This entry covers 7 crystals of space group C2/m. Their volume per atom, formation energy and density were calculated with SOGGA, using VASP 6.6.1. The mean atomic mass is not a calculated result. It follows from the formula.

```
crystal      volume per atom (Å³)  formation energy (eV/atom)  mean atomic mass (u)  density (g/cm³)
Ti2Co3PtIr2                  12.7                       −0.51                106.51             13.9
TaCo5                        11.2                       −0.08                 79.27             11.7
TaCu5                        12.4                        0.10                 83.11             11.1
TaPt5                        15.1                       −0.54                192.73             21.2
TaAg5                        16.5                        0.18                120.05             12.1
Ca3Zr2HfN6                   12.9                       −1.68                 47.10              6.1
TaIr5                        14.4                       −0.35                190.34             21.9
```

Sorting by mean atomic mass roughly sorts by volume per atom in the same direction. The match is not exact. TaCu5 and Ca3Zr2HfN6 do not fit the tendency. The mean atomic mass is 83.11 u for TaCu5 and 47.10 u for Ca3Zr2HfN6. The volume per atom is 12.4 Å³ for TaCu5 and 12.9 Å³ for Ca3Zr2HfN6, so the volume per atom of TaCu5 is smaller. Of all entries, TaAg5 shows the largest volume per atom (16.5 Å³). The smallest volume per atom belongs to TaCo5 (11.2 Å³).